**Crystals of space group R-3m, calculated transverse speed of sound, formation energy and elastic constant C44**

Below are 12 crystals of space group R-3m with their transverse speed of sound, formation energy and elastic constant C44. Each value was computed in UPET at the PET-OMat-S level.

| crystal | transverse speed of sound (km/s) | formation energy (eV/atom) | C44 (GPa) |
|---|---|---|---|
| Zr2Nb2CrC5 | 4.86 | -0.5204 | 175.4 |
| LuNbC2 | 4.00 | -0.5544 | 167.8 |
| VCr4N5 | 4.44 | -0.5613 | 148.3 |
| Ta2W4Mo | 2.49 | -0.1176 | 114.9 |
| Sc2AlInN4 | 4.50 | -1.1442 | 92.3 |
| TiTaSi2 | 2.24 | -0.2791 | 89.4 |
| Ni2Cu2Ir | 2.72 | 0.0396 | 75.5 |
| Ni2PtSi4 | 2.85 | -0.4666 | 73.0 |
| GaFe6Si | 2.86 | -0.1926 | 57.1 |
| Ge8Te4SeS3 | 2.27 | -0.1109 | 46.6 |
| SnPbTe2 | 1.67 | -0.3528 | 34.2 |
| Ru3Sn2 | 1.58 | 0.0882 | 28.8 |

A higher elastic constant C44 usually goes with a higher transverse speed of sound in this table. Ta2W4Mo goes against this. Its elastic constant C44 is higher than that of GaFe6Si (114.9 GPa against 57.1 GPa). Yet its transverse speed of sound is lower (2.49 km/s against 2.86 km/s). The elastic constant C44 spans from 28.8 GPa for Ru3Sn2 to 175.4 GPa for Zr2Nb2CrC5.